Calculations with Quantum ESPRESSO at the RPBE level yielded the minimum direct gaps reported below for 8 crystals that contain antimony. Prior to these calculations, all structures were relaxed with PBE. The column of mean atomic masses is derived from the formulas and is not a result of the calculations.

\begin{tabular}{lrr}
\hline
crystal & minimum direct gap (eV) & mean atomic mass (u) \\
\hline
AlGa2Sb3 (P3m1) & 0.16 & 88.62 \\
AlGaSbAs (P3m1) & 0.20 & 73.35 \\
K3SbTe4 (R3c) & 0.45 & 93.68 \\
Al5InSb6 (P31m) & 0.83 & 81.69 \\
AlBSbAs (P3m1) & 0.84 & 58.62 \\
LaSbO4 (Cmc2\_1) & 2.43 & 54.11 \\
AlSbO4 (P3\_121) & 2.89 & 35.46 \\
Li5SbO5 (C2/m) & 3.36 & 21.50 \\
\hline
\end{tabular}

- The minimum direct gap is largest for Li5SbO5 (3.36 eV) and smallest for AlGa2Sb3 (0.16 eV).
- Across the table, the minimum direct gap generally runs opposite to the mean atomic mass: where the mean atomic mass is higher, the minimum direct gap is usually smaller.
- Not all pairs follow the trend. For K3SbTe4, the mean atomic mass is higher than for AlGa2Sb3 (93.68 u against 88.62 u), while the minimum direct gap of K3SbTe4 (0.45 eV) is larger than that of AlGa2Sb3 (0.16 eV).
- The 3 crystals that contain oxygen have a mean minimum direct gap of 2.89 eV, while the remaining ones average 0.50 eV.